The electron affinity and band gap of 12 films with (001) faces were obtained from HSE06 calculations performed with VASP and are collected in the table. Prior to these calculations, the structures were relaxed with LDA.

```
crystal        crystal structure                     film  electron affinity (eV)  band gap (eV)
RbKF2(001)                     –   11 Å, K at the surface                    0.84           6.79
RbF(001)                       –  11 Å, Rb at the surface                    0.81           6.36
MgO(001)                       –    8 Å, O at the surface                    1.34           4.96
BaSrSnO4(001)                  –  13 Å, Sr at the surface                    1.39           4.23
TiO2(001)               P4_2/mnm                    8.8 Å                    3.24           4.06
RbAgF2(001)                    –  11 Å, Ag at the surface                    3.98           3.73
Ba2SnO4(001)                   –  13 Å, Ba at the surface                    1.07           3.69
BaSnPbO4(001)                  –  13 Å, Pb at the surface                    2.38           3.54
PbS(001)               rock salt                    5.9 Å                    2.47           2.17
AgTcO4(001)               I4_1/a                   11.1 Å                    5.63           2.16
CdS(001)               rock salt                   16.2 Å                    4.40           1.18
Sn2Pb3S5(001)                  –  15 Å, Sn at the surface                    3.72           0.95
```

Among the crystals listed, the band gap is largest for RbKF2(001), at 6.79 eV, and smallest for Sn2Pb3S5(001), at 0.95 eV. Crystals with a larger electron affinity tend to have a smaller band gap. Not every pair fits. For RbAgF2(001) the electron affinity is 3.98 eV and the band gap is 3.73 eV. For PbS(001) they are 2.47 eV and 2.17 eV. The band gap of RbAgF2(001) is larger, although its electron affinity is larger. For BaSrSnO4(001) relative to Ba2SnO4(001), too, the tendency is not observed. With 1.39 eV against 1.07 eV, the electron affinity of BaSrSnO4(001) is larger, whereas its band gap of 4.23 eV is larger than the value of 3.69 eV found for Ba2SnO4(001). For the 3 entries that contain sulfur, the band gap averages 1.43 eV. The remaining entries average 4.39 eV.